## The maximum zone-centre phonon frequency without LO shift, minimum optical phonon frequency and lattice parameter c of crystals of the NiAs type

Here are 18 crystals of the NiAs type, each with its maximum zone-centre phonon frequency without LO shift, minimum optical phonon frequency and lattice parameter c. None of these numbers is measured. They come from PET-OMAD-S calculations that I ran in UPET.

```
crystal,"max. phonon at Γ, no LO shift (cm⁻¹)",min. optical phonon at Γ (cm⁻¹),c (Å)
PtSb,180,51,5.474
PtBi,167,63,5.494
GeSn,140,67,6.964
AgAs,190,74,5.518
PtSn,187,79,5.439
AlRu,370,89,7.827
NiBi,210,95,5.167
NiTe,213,108,5.190
RhBi,206,108,5.630
CoBi,223,108,5.263
PdSn,218,112,5.489
TiSn,273,128,6.736
MoP,449,154,6.528
CoAs,322,154,4.954
CoSb,271,157,5.117
NbCu,299,157,4.798
NbP,387,179,6.676
TiS,355,238,6.407
```

The maximum zone-centre phonon frequency without LO shift and the minimum optical phonon frequency largely move in step: the higher the one, the higher the other, as a rule. AlRu and PdSn break the pattern. With 370 cm⁻¹, AlRu has the higher maximum zone-centre phonon frequency without LO shift (against 218 cm⁻¹ for PdSn), while its minimum optical phonon frequency of 89 cm⁻¹ is lower than the 112 cm⁻¹ of PdSn. If I sort the table by maximum zone-centre phonon frequency without LO shift, MoP comes out on top at 449 cm⁻¹ and GeSn at the bottom at 140 cm⁻¹. Splitting the table in two, I get a mean maximum zone-centre phonon frequency without LO shift of 178 cm⁻¹ for the 3 crystals that contain platinum and of 275 cm⁻¹ for the rest.